Crystals of space group P4/mmm: Fermi velocity, density and volume per atom

For 10 crystals of space group P4/mmm, the Fermi velocity, density and volume per atom were calculated with PBE in GPAW 26.7.0. The values are given below.

| crystal | mean Fermi velocity (×10⁵ m/s) | density (g/cm³) | volume per atom (Å³) |
|---|---|---|---|
| KNaAu2 | 6.462 | 7.04 | 26.9 |
| AlSb | 12.623 | 5.49 | 22.5 |
| Zn2TeSe | 4.999 | 6.48 | 21.6 |
| GaAlAs2 | 6.454 | 5.34 | 19.2 |
| MgPd | 7.675 | 6.73 | 16.1 |
| CoNiSn2 | 3.527 | 9.24 | 15.9 |
| Nb2SiN | 5.432 | 6.76 | 14.0 |
| NiCu2Hg | 5.141 | 11.50 | 13.9 |
| MgNbC2 | 4.634 | 5.16 | 11.4 |
| FeNiN | 2.663 | 7.28 | 9.8 |

Crystals with a larger volume per atom mostly have a higher Fermi velocity as well. Against the tendency, the Fermi velocity of Zn2TeSe is lower than that of MgPd (4.999 ×10⁵ m/s against 7.675 ×10⁵ m/s), although Zn2TeSe has the larger volume per atom (21.6 Å³ against 16.1 Å³). It is expected that PBE gives slightly larger volumes than measured and hence slightly low densities.